The table lists the lattice parameter a and density of 18 crystals of space group I-4 that contain tellurium, calculated with PET-OMAD-S in UPET 0.3.1. The calculations do not produce the mean atomic mass. It follows from the formula.

| crystal | a (Å) | density (g/cm³) | mean atomic mass (u) |
|---|---|---|---|
| Li2CdSiTe4 | 6.369 | 4.56 | 83.10 |
| LiZnPTe4 | 6.576 | 4.77 | 87.67 |
| AlGaCu2Te4 | 6.004 | 5.65 | 91.77 |
| LiGa2AgTe4 | 6.272 | 5.37 | 95.58 |
| AlInCu2Te4 | 6.099 | 5.71 | 97.41 |
| LiIn2CuTe4 | 6.268 | 5.45 | 101.32 |
| Li2SnPbTe4 | 6.502 | 4.99 | 106.27 |
| ZnAg2GeTe4 | 6.276 | 6.02 | 108.02 |
| CdCuAgGeTe4 | 6.261 | 6.06 | 108.36 |
| ZnGaInTe4 | 5.972 | 5.81 | 108.62 |
| Al2HgTe4 | 6.126 | 5.74 | 109.28 |
| Cu2SnPbTe4 | 6.373 | 6.24 | 120.43 |
| GaInHgTe4 | 6.057 | 6.55 | 127.93 |
| ZnAu2GeTe4 | 6.238 | 7.34 | 130.29 |
| AgAuHgSiTe4 | 6.299 | 7.08 | 130.49 |
| Ag2SnPbTe4 | 6.513 | 6.11 | 131.51 |
| AlHgBiTe4 | 6.158 | 6.63 | 135.28 |
| Tl2CdTe4 | 6.224 | 6.99 | 147.37 |

The lattice parameter a ranges from 5.972 Å for ZnGaInTe4 to 6.576 Å for LiZnPTe4. In this table, the lattice parameter a and the density show no clear relation. The mean lattice parameter a is 6.463 Å among the 3 crystals that contain lead, compared with 6.213 Å among the others. A similar lattice parameter a, 6.261 Å for CdCuAgGeTe4 and 6.238 Å for ZnAu2GeTe4, does not bring a similar density. The values are 6.06 g/cm³ and 7.34 g/cm³.